Below are the density, volume per atom and elastic constant C44 of 11 crystals that contain aluminium. All values come from PBE calculations run in Quantum ESPRESSO.

<table>
<tr><th>crystal</th><th>density (g/cm³)</th><th>volume per atom (Å³)</th><th>C44 (GPa)</th></tr>
<tr><td>Al2MoO6 (P4_2/mnm)</td><td>4.613</td><td>9.83</td><td>129.5</td></tr>
<tr><td>Al5GaN6 (P31m)</td><td>3.688</td><td>10.83</td><td>105.8</td></tr>
<tr><td>Na2LiAlF6 (Fm-3m)</td><td>2.869</td><td>11.22</td><td>38.0</td></tr>
<tr><td>ScAl5N6 (R3)</td><td>3.254</td><td>11.22</td><td>103.4</td></tr>
<tr><td>YSc2AlN4 (P4/mmm)</td><td>4.592</td><td>11.84</td><td>145.0</td></tr>
<tr><td>Al2CuRh (P4/mmm)</td><td>6.799</td><td>13.46</td><td>100.6</td></tr>
<tr><td>Al2Cu (antifluorite)</td><td>4.047</td><td>16.07</td><td>62.5</td></tr>
<tr><td>Al2Pd (antifluorite)</td><td>5.075</td><td>17.49</td><td>37.7</td></tr>
<tr><td>Al2AsP (P-4m2)</td><td>2.995</td><td>22.16</td><td>56.1</td></tr>
<tr><td>AlAs (zinc blende)</td><td>3.591</td><td>23.56</td><td>51.0</td></tr>
<tr><td>AlGaInSb3 (P3m1)</td><td>4.980</td><td>32.06</td><td>22.0</td></tr>
</table>

- At 145.0 GPa, the elastic constant C44 of YSc2AlN4 is the highest in the set, while AlGaInSb3 comes lowest with 22.0 GPa.
- As a rule, a higher elastic constant C44 goes along with a smaller volume per atom in this table.
- Against this trend, Al2Cu has a higher elastic constant C44 than Na2LiAlF6 (62.5 GPa and 38.0 GPa), but its volume per atom of 16.07 Å³ is larger than the 11.22 Å³ of Na2LiAlF6.
- Averaged over the 3 crystals that contain nitrogen, the elastic constant C44 is 118.1 GPa, compared with 62.2 GPa for all others.